This table holds the band gap and volume per atom of 7 crystals that contain fluorine, calculated with LDA in SIESTA 5.4.2. The mean atomic mass in the table is not a calculated result. It follows from the formula.

| crystal | structure | mean atomic mass (u) | band gap (eV) | volume per atom (Å³) |
|---|---|---|---|---|
| SnPbF4 | P4/nmm | 67.0 | 3.18 | 14.94 |
| CsCdF3 | cubic perovskite | 60.5 | 3.24 | 16.91 |
| K2MgF4 | I4/mmm | 25.5 | 6.74 | 13.89 |
| LiF | rock salt | 13.0 | 9.53 | 7.56 |
| AgF | rock salt | 63.4 | 0.00 | 13.85 |
| SrCaF4 | P4/mmm | 33.9 | 6.90 | 13.95 |
| SrF2 | Pnma | 41.9 | 7.36 | 13.78 |

The band gap ranges from 0.00 eV for AgF to 9.53 eV for LiF. Sorting by band gap roughly reverses the order by mean atomic mass, since larger band gaps tend to come with lower mean atomic masses. One pair that does not fit is SrF2 (band gap 7.36 eV, mean atomic mass 41.9 u) and K2MgF4 (band gap 6.74 eV, mean atomic mass 25.5 u). The band gap of SrF2 is larger, and still its mean atomic mass is higher. With LDA the volumes usually come out slightly smaller than measured, and the densities slightly too high as a result.